Table of volume per atom and basal-plane lattice thermal conductivity at 300 K: crystals of space group R-3m

This table holds the volume per atom and basal-plane lattice thermal conductivity at 300 K of 6 crystals of space group R-3m. All values were computed in GPAW 26.7.0 at the PBEsol level.

```
crystal  volume per atom (Å³)  basal-plane lattice thermal conductivity at 300 K (W/(m K))
ZnSiN2                    8.6                                                           16
InAgO2                   14.6                                                           15
LiScS2                   17.3                                                            8
RbScS2                   23.5                                                            5
Sr2BrN                   23.9                                                            4
InTlS2                   23.3                                                            1
```

The volume per atom is largest for Sr2BrN (23.9 Å³) and smallest for ZnSiN2 (8.6 Å³). Sorting by volume per atom roughly sorts by basal-plane lattice thermal conductivity at 300 K as well, but in the opposite direction. RbScS2 and InTlS2 go the other way. Although the volume per atom of RbScS2 is larger (23.5 Å³ versus 23.3 Å³), its basal-plane lattice thermal conductivity at 300 K of 5 W/(m K) is higher than the 1 W/(m K) found for InTlS2.